Computed band gaps of crystals that contain sulfur

The table holds calculated band gaps. It covers 14 crystals that contain sulfur. The method is SCAN, and the program is VASP. The structures used here come from an earlier relaxation with PBEsol. The mean atomic mass is derived from the formula, not from the calculations.

| crystal | structure | mean atomic mass (u) | band gap (eV) |
|---|---|---|---|
| Na2SO4 | Fddd | 20.29 | 5.753 |
| SO2 | P4_32_12 | 21.35 | 3.027 |
| MgZnAl4S8 | F-43m | 32.44 | 2.952 |
| NaNbSO2 | P4/mmm | 35.99 | 1.201 |
| Na2Zn2S3 | P2_1/c | 38.99 | 2.675 |
| Cr2CuS4 | C2/m | 42.25 | 0.000 |
| CuS | P4_2/mmc | 47.80 | 0.000 |
| RuS2 | Pnnm | 55.06 | 0.967 |
| Sr2IrS2O2 | I4/mmm | 66.23 | 0.000 |
| Ag3AsS3 | R3c | 70.67 | 1.097 |
| Y2SeS | P4/mmm | 72.21 | 0.000 |
| CdSnSeS | R3m | 85.54 | 0.178 |
| AuBiS2 | P3m1 | 117.52 | 0.000 |
| Hg2SeS | P3m1 | 128.05 | 0.000 |

- Where the mean atomic mass is higher, the band gap is usually smaller.
- Ag3AsS3 and Cr2CuS4 run against this tendency. The mean atomic mass of Ag3AsS3 is higher, at 70.67 u against 42.25 u. Yet its band gap is larger, at 1.097 eV against 0.000 eV.
- The mean band gap is 3.210 eV for the 3 crystals that contain sodium. For the remaining crystals it is 0.747 eV.

The data do not establish that all of these crystals can be made. A number of them have only been calculated.